## Computed density, elastic constant C44, elastic constant C13 and shear modulus for crystals of space group P6_3/mmc

We calculated the density, elastic constant C44, elastic constant C13 and shear modulus of 9 crystals of space group P6_3/mmc with PBEsol in Quantum ESPRESSO 7.5. The table collects the results.

\begin{tabular}{lrrrr}
\hline
crystal & density (g/cm³) & C44 (GPa) & C13 (GPa) & shear modulus (GPa) \\
\hline
Nb2SiAs & 7.00 & 152.8 & 135 & 84.8 \\
LaAl3C3 & 4.56 & 127.6 & 71 & 118.7 \\
NiRu2 & 11.55 & 111.8 & 178 & 137.1 \\
Hf2SN2 & 9.90 & 85.7 & 107 & 79.5 \\
KTaO2 & 8.47 & 77.1 & 61 & 103.2 \\
KLiTe & 3.20 & 14.2 & 12 & 14.2 \\
MgBr2 & 3.28 & 13.1 & 12 & 7.8 \\
ScAgO2 & 5.67 & 12.4 & 91 & 39.9 \\
RbAuTe & 6.87 & 11.0 & 11 & 14.2 \\
\hline
\end{tabular}

The crystals with a higher elastic constant C44 mostly also have a higher shear modulus. One exception is Nb2SiAs, whose elastic constant C44 (152.8 GPa) is higher than that of NiRu2 (111.8 GPa) while its shear modulus (84.8 GPa) is lower than that of NiRu2 (137.1 GPa). Among these crystals, NiRu2 has the highest shear modulus, at 137.1 GPa, and MgBr2 the lowest shear modulus, at 7.8 GPa.